**Calculated Young's modulus, minimum optical phonon frequency and Poisson's ratio of crystals of space group Pm-3m that contain oxygen**

Listed here are the Young's modulus, minimum optical phonon frequency and Poisson's ratio of 16 crystals of space group Pm-3m that contain oxygen, as obtained from PBEsol calculations run in the unnamed plane-wave code.

\begin{tabular}{lrrr}
\hline
crystal & Young's modulus (GPa) & min. optical phonon at Γ (cm⁻¹) & Poisson's ratio \\
\hline
Y3GaO & 135.8 & 106.86 & 0.257 \\
La3SnO & 101.4 & 96.26 & 0.283 \\
Hf4O & 215.5 & 117.01 & 0.260 \\
La3MgO & 86.6 & 75.82 & 0.264 \\
Sc3CuO & 169.0 & 118.23 & 0.250 \\
Ti4O & 223.7 & 207.45 & 0.271 \\
La3ScO & 85.1 & 84.98 & 0.271 \\
Sc3ZnO & 197.3 & 142.93 & 0.202 \\
Sc3AlO & 176.0 & 231.70 & 0.234 \\
Y3MgO & 123.3 & 128.54 & 0.221 \\
La3InO & 101.0 & 88.18 & 0.271 \\
NbO & 403.0 & 163.79 & 0.246 \\
Y3AlO & 139.8 & 151.16 & 0.245 \\
Ba3ZnO & 37.5 & 17.74 & 0.313 \\
La3YO & 83.0 & 91.27 & 0.261 \\
Y3InO & 132.7 & 114.50 & 0.254 \\
\hline
\end{tabular}

No crystal in the table exceeds the Poisson's ratio of Ba3ZnO, which is 0.313, and none falls below that of Sc3ZnO, which is 0.202. There is a tendency for the Poisson's ratio to be lower when the minimum optical phonon frequency is higher.

One exception is Ti4O. Its minimum optical phonon frequency is higher than that of Y3InO (207.45 cm⁻¹ against 114.50 cm⁻¹), and still its Poisson's ratio, at 0.271, is higher than that of Y3InO, at 0.254. We also find the tendency broken for La3SnO relative to La3MgO. Even though the minimum optical phonon frequency of La3SnO is higher (96.26 cm⁻¹, against 75.82 cm⁻¹ for La3MgO), the computed Poisson's ratio of La3SnO, 0.283, is higher than the 0.264 obtained for La3MgO. Averaged over the 4 crystals that contain scandium, the Poisson's ratio is 0.239. The remaining crystals give a mean of 0.262.